Calculated values of volume per atom, density of states near the Fermi level and formation energy for crystals of four elements

For 14 crystals of four elements, the volume per atom, density of states near the Fermi level and formation energy were calculated with PBE, using VASP. The results are collected in the following table.

```
crystal      structure  volume per atom (Å³)  DOS within 0.2 eV of the Fermi level (states/eV per atom)  formation energy (eV/atom)
SnAs2Te2S2       I-4m2                  25.8                                                        0.6                      0.1284
Ag3Au2PdSn2         Pm                  18.8                                                        0.3                     -0.1245
InCu3AuBi        P-6m2                  18.8                                                        0.3                      0.1991
InAuPd3Sn         P3m1                  17.6                                                        0.4                     -0.4259
TaCoSi2Ge2         R3m                  15.8                                                        0.4                     -0.1310
VInS2O2           Cmmm                  15.6                                                        0.3                     -1.1184
NdTiSO2         P4/mmm                  15.2                                                        0.9                     -2.5364
ZrNbSiC            R3m                  15.2                                                        0.7                     -0.5863
ZnCuSO            Pmmm                  14.8                                                        0.5                     -0.2550
Al4NiCuIr2        Cmmm                  13.2                                                        0.3                     -0.6878
Ba2TiRuO6        Fm-3m                  13.1                                                        0.2                     -2.4396
Sr2TiMoO6       P4/mmm                  12.5                                                        0.3                     -2.7966
Al2SnPbO6          R32                  11.0                                                        0.1                     -1.9745
NbCr2MoN2         P4mm                  11.0                                                        0.4                     -0.5254
```

In most cases, a crystal with a larger volume per atom than another also had a higher formation energy. This did not hold for NdTiSO2 and NbCr2MoN2. The volume per atom of NdTiSO2 was larger (15.2 Å³ against 11.0 Å³), while its formation energy was lower (-2.5364 eV/atom against -0.5254 eV/atom). The 4 crystals that contain tin had a mean volume per atom of 18.3 Å³, the others one of 14.5 Å³.